## Mean nearest-neighbour distance and bulk modulus of crystals of space group Cm

The table lists the mean nearest-neighbour distance and bulk modulus of 12 crystals of space group Cm, as calculated with PET-OMat-S in UPET 0.3.1. Unlike the other columns, the mean atomic mass is derived directly from the formula rather than calculated.

\begin{tabular}{lrrr}
\hline
crystal & mean nearest-neighbour distance (Å) & bulk modulus (GPa) & mean atomic mass (u) \\
\hline
Si4Ge3SnC2 & 2.10 & 94.74 & 47.30 \\
Al5SbAs3P & 2.47 & 65.26 & 51.24 \\
Al5Ru3Mo3 & 2.61 & 162.76 & 66.00 \\
Co5Pt3Si8 & 2.31 & 183.43 & 69.04 \\
Ge4SnC & 2.29 & 62.69 & 70.21 \\
CoRu & 2.53 & 193.28 & 80.00 \\
Al3Ga2InTe6 & 2.89 & 19.30 & 91.73 \\
Cu4AgPt & 2.57 & 146.19 & 92.86 \\
TaNbAsP & 2.57 & 180.72 & 94.94 \\
Pt3IrSi4 & 2.42 & 188.92 & 111.22 \\
Ni3Au2Sn2 & 2.55 & 114.66 & 115.35 \\
TaNbBi2 & 2.88 & 109.85 & 172.95 \\
\hline
\end{tabular}

In the present data, the bulk modulus and the mean atomic mass are not related in any evident way. A mean bulk modulus of 172.85 GPa is found for the 3 crystals that contain platinum. The others average 111.47 GPa. With 193.28 GPa, the bulk modulus of CoRu is the highest in the table. That of Al3Ga2InTe6, 19.30 GPa, is the lowest.